Below are 12 crystals that contain barium. For each, the table gives density, volume per atom and minimum direct gap as calculated with PBE in Quantum ESPRESSO.

| crystal | structure | density (g/cm³) | volume per atom (Å³) | minimum direct gap (eV) |
|---|---|---|---|---|
| Cs2BaPbCl6 | P4/mmm | 3.33 | 40.99 | 2.9 |
| Ba3HfO5 | I4/mcm | 6.42 | 19.26 | 2.7 |
| Ba2LaTaO6 | R-3 | 6.94 | 16.53 | 3.8 |
| Ba2NaLiPd2H6 | P-3m1 | 4.68 | 15.49 | 1.8 |
| BaZr2PbO6 | Pmm2 | 6.85 | 15.09 | 3.5 |
| Ba7CaHf8O24 | Pm-3m | 7.89 | 14.80 | 3.7 |
| BaCaZr2O6 | P4/mmm | 5.18 | 14.60 | 3.5 |
| BaTi2PbO6 | Pmm2 | 6.33 | 14.07 | 2.7 |
| Ba2ZnMoO6 | Fm-3m | 6.42 | 13.75 | 2.3 |
| BaSrZrTiO6 | Pmmm | 5.57 | 13.72 | 2.4 |
| BaSrTi2O6 | R3m | 5.37 | 12.89 | 2.4 |
| BaSrLi8B4O12 | Cmmm | 2.89 | 11.39 | 4.1 |

Ba7CaHf8O24 has the highest density in the table, 7.89 g/cm³. BaSrLi8B4O12 has the lowest density, 2.89 g/cm³. No clear trend connects volume per atom with density for these crystals. Density (g/cm³) = 1.6605 × mean atomic mass (u) / volume per atom (Å³). Similar volume per atom does not mean similar density here. Ba7CaHf8O24 and BaCaZr2O6 have 14.80 Å³ and 14.60 Å³, but 7.89 g/cm³ and 5.18 g/cm³.